Table: refractive index at 193 nm and volume per atom of crystals that contain oxygen

Each row of the table is one of 16 crystals that contain oxygen. The columns hold refractive index at 193 nm and volume per atom, and these were computed in VASP with PBEsol.

```
crystal           structure  refractive index at 193 nm  volume per atom (Å³)
Ta2PdO6             P-42_1m                         1.7                11.877
SrNbO3                 R-3c                         1.6                12.914
Ta2PdO6            P4_2/mnm                         2.0                11.859
Zr3HfO8               I-42m                         2.7                11.021
Sc2TaNbO8                P2                         1.9                11.567
Ba2BiSbO6               R-3                         2.2                15.673
LiNbO3                 P4mm                         1.2                12.380
PrGaO3     cubic perovskite                         2.8                11.267
Sr2TaAlO6             Fm-3m                         2.0                11.764
Mg4ZnHgO6             P-3m1                         2.0                10.191
CaNbO3                 R-3c                         1.7                12.208
ZrGe2SnO6            P4/mmm                         1.6                13.302
SrSnO3                 Imma                         2.5                13.294
Mg4Se3O               Pm-3m                         2.1                17.963
Zn4SiGeO8               I-4                         2.1                11.726
Ta2ZnO6            P4_2/mnm                         1.6                11.475
```

The volume per atom and the refractive index at 193 nm show no clear relation in this table. It helps to look at a subset. Among the crystals, 4 contain niobium. Their mean refractive index at 193 nm is 1.6, against 2.1 for the remaining ones.